### Crystals that contain iron: net spin moments per atom

The table lists the net spin moments per atom of 14 crystals that contain iron, calculated with LDA in FLEUR. Structures come from an earlier relaxation with PBEsol. Mean atomic mass is fixed by the formula and is not a result of the calculations.

| crystal | structure | mean atomic mass (u) | net moment per atom (μB) |
|---|---|---|---|
| MnFe2Co5Pt4 | Pmmm | 103.47 | 1.33 |
| Fe3NiB2 | Fmm2 | 41.31 | 0.84 |
| FeCoNi | P3m1 | 57.82 | 1.40 |
| AlFe3Ge | Pm-3m | 53.43 | 1.07 |
| Fe5Ni | P-6m2 | 56.32 | 0.00 |
| FeCo2 | P-3m1 | 57.90 | 1.64 |
| Fe2Ni2N | Cmmm | 48.62 | 0.89 |
| MnFeAgGe | F-43m | 72.82 | 1.18 |
| MnFe5 | P-3m1 | 55.69 | 1.79 |
| Cr2FeS4 | spinel | 41.15 | 0.29 |
| FeN | I4/mmm | 34.93 | 0.00 |
| Fe3Co2Ni6Pd | Pm | 62.00 | 1.22 |
| Fe3Co4Ni5 | P4/mmm | 58.06 | 1.40 |
| MnFeO2 | C2/m | 35.70 | 0.00 |

The 5 crystals that contain cobalt have a mean net spin moment per atom of 1.40 μB, the others one of 0.67 μB. In most cases, a crystal with a larger net spin moment per atom also has a higher mean atomic mass. MnFe5 goes against this: its net spin moment per atom is larger than that of MnFeAgGe (1.79 μB against 1.18 μB), yet its mean atomic mass is lower (55.69 u against 72.82 u). Fe3NiB2 and Fe5Ni are another exception: Fe3NiB2 has the larger net spin moment per atom (0.84 μB against 0.00 μB), but its mean atomic mass is lower (41.31 u against 56.32 u).